# Crystals of space group I4/mmm: computed bulk modulus and Poisson's ratio

Collected here are the bulk modulus and Poisson's ratio of 9 crystals of space group I4/mmm, as obtained from PET-OMat-S calculations in UPET.

| crystal | bulk modulus (GPa) | Poisson's ratio |
|---|---|---|
| ZrFe2Sn2 | 105.68 | 0.364 |
| InNi3 | 155.97 | 0.349 |
| TaNbGe | 167.34 | 0.407 |
| HfAl3 | 103.92 | 0.226 |
| TiMo8 | 232.91 | 0.316 |
| LaMnBiAs | 60.23 | 0.234 |
| LaMnPb2 | 46.89 | 0.280 |
| SnPb4Se5 | 42.85 | 0.277 |
| Pd5Pt3 | 194.19 | 0.389 |

With 0.407, TaNbGe shows the highest Poisson's ratio of the set, whereas HfAl3, at 0.226, shows the lowest Poisson's ratio. On the whole, a higher bulk modulus goes with a higher Poisson's ratio in this table. For HfAl3 and LaMnPb2 the tendency does not hold. With 103.92 GPa, the bulk modulus of HfAl3 is higher than the 46.89 GPa of LaMnPb2, yet its Poisson's ratio, 0.226, is lower than 0.280. Close in bulk modulus (105.68 GPa and 103.92 GPa), the crystals ZrFe2Sn2 and HfAl3 are far apart in Poisson's ratio, at 0.364 and 0.226.